Calculations with r2SCAN in VASP 6.6.1 give the electron affinity, ionisation energy and minimum direct gap for each of the 15 films that contain lead in the table. These calculations use structures that had already been relaxed with PBE.

| crystal | crystal structure | film | electron affinity (eV) | ionisation energy (eV) | minimum direct gap (eV) |
|---|---|---|---|---|---|
| GePbO4(010) | Cmmm | 13.7 Å | 7.529 | 7.748 | 0.313 |
| Pb5TeS4(010) | C2/m | 6.5 Å | 4.220 | 4.593 | 0.532 |
| GePb3C2(11-20) | P3m1 | 4.0 Å | 4.168 | 4.797 | 0.743 |
| Pb2O3(010) | P2_1/c | 11.5 Å | 4.164 | 5.259 | 1.142 |
| Pb3TeSeS(11-20) | P3m1 | 6.6 Å | 3.920 | 4.779 | 1.089 |
| SnPbSeS(11-20) | R3m | 6.4 Å | 3.908 | 4.455 | 0.958 |
| Sn4PbSe5(100) | I4/mmm | 8.6 Å | 3.734 | 4.743 | 1.055 |
| SnPbTeS(11-20) | R3m | 8.8 Å | 3.571 | 4.728 | 1.286 |
| Pb2PF(11-20) | R-3m | 8.3 Å | 3.506 | 4.163 | 0.657 |
| PbTe(001) | rock salt | 19.7 Å | 3.501 | 4.842 | 1.347 |
| PbS(001) | rock salt | 15.0 Å | 3.417 | 4.538 | 1.121 |
| Pb5SeS4(100) | Immm | 8.6 Å | 3.391 | 4.850 | 1.680 |
| PbSe(001) | rock salt | 12.4 Å | 3.332 | 4.687 | 1.355 |
| SnPb4Se5(11-20) | R-3m | 4.4 Å | 3.239 | 4.871 | 1.678 |
| SnPb2S3(110) | I4/mmm | 11.9 Å | 3.065 | 4.489 | 1.424 |

Crystals with a larger electron affinity tend to have a smaller minimum direct gap, though not without exception. The trend does not hold for Pb2O3(010) and Pb2PF(11-20). Although Pb2O3(010) has the larger electron affinity, 4.164 eV compared with 3.506 eV, its minimum direct gap of 1.142 eV is larger than that of Pb2PF(11-20), 0.657 eV. Of the crystals in the table, Pb5SeS4(100) has the largest minimum direct gap (1.680 eV) and GePbO4(010) has the smallest minimum direct gap (0.313 eV).